Computed minimum direct gaps for crystals of four elements

For 19 crystals of four elements, we calculated the minimum direct gaps with r2SCAN, using VASP. The results are collected in the table below. The crystal structures had been relaxed with PBE before these calculations. Unlike the calculated values, the mean atomic mass comes from the formula rather than from the calculations.

```
crystal      structure  minimum direct gap (eV)  mean atomic mass (u)
LiYZr2O6          Amm2                      4.4                    37
TiZnBi2O6         Amm2                      3.3                    63
GeBi2Te2Se2       Pmm2                      0.2                   129
Sr2TaInO6         C2/m                      4.4                    57
Ba2SrTi3O9        Pmm2                      2.7                    43
Sr3ZrTi2O9      P4/mmm                      2.5                    40
ScTaPd2Si2         R3m                      1.4                    82
LaSc2BiO6        I-42m                      2.5                    53
Rb6IClO2        P4/mmm                      0.9                    71
Mg2HfSiO6           R3                      5.6                    35
K2TaNbO6           R3m                      2.7                    45
SrAl2PbO6         Imm2                      0.5                    44
Li6S2ICl        P4/mmm                      4.2                    27
ScTaPd2Sn2         R3m                      1.2                   113
NaLiTa2O6         Amm2                      3.3                    49
LuScIn2O6        P-3m1                      2.6                    55
ScAlIn2O6           Cm                      2.7                    40
NaYZr2O6          Amm2                      4.5                    39
Mg4SiSnO8        F-43m                      3.7                    27
```

Crystals with a larger minimum direct gap mostly show a lower mean atomic mass, although not every pair need follow this. Compare Sr2TaInO6 and Sr3ZrTi2O9. Sr2TaInO6 has the larger minimum direct gap, 4.4 eV against 2.5 eV, yet the mean atomic mass of Sr2TaInO6, at 57 u, is higher than the 40 u of Sr3ZrTi2O9. Looking at the minimum direct gap, the largest value belongs to Mg2HfSiO6 (5.6 eV) and the smallest to GeBi2Te2Se2 (0.2 eV). Of the crystals listed, 3 contain lithium. Their minimum direct gap averages 4.0 eV, against 2.6 eV for the remaining ones.